This table holds mean nearest-neighbour distance, band gap and density for 17 crystals that contain beryllium. The calculations used LDA as implemented in GPAW. The mean atomic mass was not computed. It is taken from each formula.

| crystal | mean atomic mass (u) | mean nearest-neighbour distance (Å) | band gap (eV) | density (g/cm³) |
|---|---|---|---|---|
| MgBeC4 (Cmmm) | 13.56 | 1.48 | 1.790 | 2.109 |
| BeF2 (P6_222) | 15.67 | 1.54 | 7.878 | 2.175 |
| BeS (P-3m1) | 20.54 | 2.07 | 3.293 | 2.268 |
| BeMoO4 (F-43m) | 28.16 | 1.63 | 4.204 | 2.457 |
| BeS (zinc blende) | 20.54 | 2.08 | 2.836 | 2.459 |
| BeO (wurtzite) | 12.51 | 1.64 | 7.739 | 3.066 |
| BeO (zinc blende) | 12.51 | 1.64 | 6.710 | 3.069 |
| BeGeP2 (I-42d) | 35.90 | 2.18 | 0.685 | 3.515 |
| BeO (rock salt) | 12.51 | 1.80 | 8.378 | 3.560 |
| BeGaAgS3 (P-1) | 47.13 | 2.16 | 1.839 | 4.155 |
| Zn3BeSeS3 (P3m1) | 47.54 | 2.23 | 2.435 | 4.381 |
| MgBeHgS3 (P3m1) | 55.01 | 2.26 | 1.280 | 4.576 |
| Be2TeSe (Cm) | 56.15 | 2.25 | 1.919 | 4.948 |
| Be4Te3Se (P-4m2) | 62.23 | 2.34 | 1.696 | 5.132 |
| BeCdTeSe (P3m1) | 82.00 | 2.43 | 0.497 | 5.653 |
| MnZn3Be3Co (P-4m2) | 42.13 | 2.38 | 0.000 | 6.855 |
| HfBe2 (P6/mmm) | 65.50 | 2.32 | 0.000 | 8.690 |

- BeCdTeSe has the largest mean nearest-neighbour distance, at 2.43 Å. MgBeC4 has the smallest mean nearest-neighbour distance, at 1.48 Å.
- Where the density is higher, the mean nearest-neighbour distance is usually larger too.
- BeO (wurtzite) and BeS (P-3m1) break the trend. With 3.066 g/cm³, the density of BeO (wurtzite) is higher than the 2.268 g/cm³ of BeS (P-3m1). The mean nearest-neighbour distance of BeO (wurtzite) is smaller, though: 1.64 Å against 2.07 Å.
- With 2.457 g/cm³ and 2.459 g/cm³, BeMoO4 and BeS (zinc blende) are nearly equal in density. Their mean nearest-neighbour distance is not: 1.63 Å versus 2.08 Å.